Transverse speed of sound, bulk modulus and lattice parameter a of crystals of space group Pmm2 that contain selenium

Listed here are 14 crystals of space group Pmm2 that contain selenium together with their transverse speed of sound, bulk modulus and lattice parameter a, each obtained from a PET-OMat-S calculation in UPET 0.3.1.

```
crystal       transverse speed of sound (km/s)  bulk modulus (GPa)  a (Å)
Mg2Cd2Te3Se                               1.72                  37  4.575
CdHgTeSe                                  1.45                  38  4.562
Rb2Li2SeS                                 2.14                  22  4.537
MgHgTeSe                                  1.57                  38  4.524
Cd2Hg2Te2SeS                              1.46                  39  4.510
MgZnCd2Te3Se                              1.76                  38  4.508
Mg2Cd2Te2SeS                              1.82                  40  4.430
Hg4TeSeS2                                 1.25                  42  4.403
MgMnTeSe                                  1.76                  41  4.369
ZnHgTeSe                                  1.65                  42  4.359
CdHgSeS                                   1.58                  47  4.317
Hg4SeS3                                   1.51                  47  4.285
Cu3TeSe                                   1.71                  69  3.963
MgCuSeS                                   1.68                  60  3.946
```

The highest bulk modulus in the set belongs to Cu3TeSe (69 GPa), and the lowest belongs to Rb2Li2SeS (22 GPa). There is a broad tendency for the lattice parameter a to move opposite to the bulk modulus, so that a higher bulk modulus mostly comes with a smaller lattice parameter a. Not every pair follows it, however. For Mg2Cd2Te3Se the bulk modulus is 37 GPa and for Rb2Li2SeS it is 22 GPa, so Mg2Cd2Te3Se has the higher bulk modulus, but its lattice parameter a of 4.575 Å is larger than the 4.537 Å found for Rb2Li2SeS.